You'll find 14 crystals of space group P3m1 that contain sulfur listed below together with their density and volume per atom, each calculated with PBE+D3(BJ) using VASP 6.6.1.

| crystal | density (g/cm³) | volume per atom (Å³) |
|---|---|---|
| Hf5SeS9 | 6.40 | 21.783 |
| GeSn3SeS7 | 4.57 | 22.168 |
| HfSnS4 | 5.30 | 22.229 |
| ZrHfSnS6 | 4.88 | 21.937 |
| SbPS4 | 3.85 | 20.209 |
| VW3Se7S | 8.48 | 19.369 |
| ZrHfSe3S | 6.31 | 23.633 |
| Fe3Se2S | 5.77 | 17.141 |
| V2Mo2TeS7 | 5.08 | 17.590 |
| V2Sn3Se2S8 | 4.66 | 20.723 |
| ZrTi2Se3S3 | 4.69 | 20.442 |
| Ga4TeSeS2 | 4.72 | 24.149 |
| Sn4TeSeS6 | 5.25 | 23.042 |
| Re2Sn2SeS7 | 6.32 | 19.983 |

As far as this table goes, knowing the density of a crystal tells you little about its volume per atom. For reference, the density is simply the average atomic mass over the volume per atom. If you take the mass in u and the volume in Å³, a factor of 1.6605 converts the result to g/cm³. The 3 crystals that contain vanadium have a mean volume per atom of 19.227 Å³, compared with 21.520 Å³ for the rest. Ga4TeSeS2 has the largest volume per atom in the table, at 24.149 Å³, and Fe3Se2S the smallest, at 17.141 Å³.